### Table of pair interaction energy and density of states near the Fermi level for point defects in crystals that contain aluminium

In this exercise we look at 7 point defects in crystals that contain aluminium. Their pair interaction energy and density of states near the Fermi level were calculated with r2SCAN, using the unnamed code, and are listed in the table.

```
crystal  crystal structure                                       defect  pair interaction energy, negative for attraction (eV)  DOS within 0.4 eV of the Fermi level (states/eV per atom)
AlPd             CsCl type   close pair of Ga dopants, cell of 32 atoms                                                    0.0                                                        0.3
ThAl2          cubic Laves     far pair of Zn dopants, cell of 24 atoms                                                    0.0                                                        0.8
Al3Ni2               P-3m1  middle pair of Cu dopants, cell of 45 atoms                                                    0.0                                                        0.2
AlRh             CsCl type     far pair of Co dopants, cell of 32 atoms                                                    0.0                                                        0.3
TiAl                P4/mmm     far pair of Ge dopants, cell of 32 atoms                                                    0.1                                                        0.7
TiAl2             I4_1/amd   close pair of Ge dopants, cell of 24 atoms                                                    0.2                                                        0.5
AlNi             CsCl type  middle pair of Si dopants, cell of 32 atoms                                                    0.4                                                        0.3
```

The density of states near the Fermi level ranges from 0.2 states/eV per atom for Al3Ni2 (middle pair of Cu dopants) to 0.8 states/eV per atom for ThAl2 (far pair of Zn dopants). In this table, no clear link between the density of states near the Fermi level and the pair interaction energy can be seen.